# Crystals that contain lanthanum: calculated bulk modulus, Fermi velocity and Young's modulus

For this part of the work we calculated the bulk modulus, Fermi velocity and Young's modulus of 6 crystals that contain lanthanum, using PBE as implemented in Quantum ESPRESSO 7.5, and the results are collected in the table below.

```
crystal	structure	bulk modulus (GPa)	mean Fermi velocity (×10⁵ m/s)	Young's modulus (GPa)
LaH2	fluorite	62.4	5.0	85
LaSn3	Cu3Au type	54.5	6.0	70
LaZn	CsCl type	48.1	4.0	65
LaBi	NiAs type	45.1	3.4	59
LaIn3	Cu3Au type	49.7	5.9	71
LaTl3	Cu3Au type	44.8	6.0	52
```

The Young's modulus ranges from 52 GPa for LaTl3 up to 85 GPa for LaH2. The table suggests that a higher Young's modulus goes, more often than not, with a higher bulk modulus. The comparison between LaIn3 and LaSn3 runs the other way. Although the Young's modulus of LaIn3 is higher, at 71 GPa against 70 GPa, its bulk modulus is lower, at 49.7 GPa against 54.5 GPa.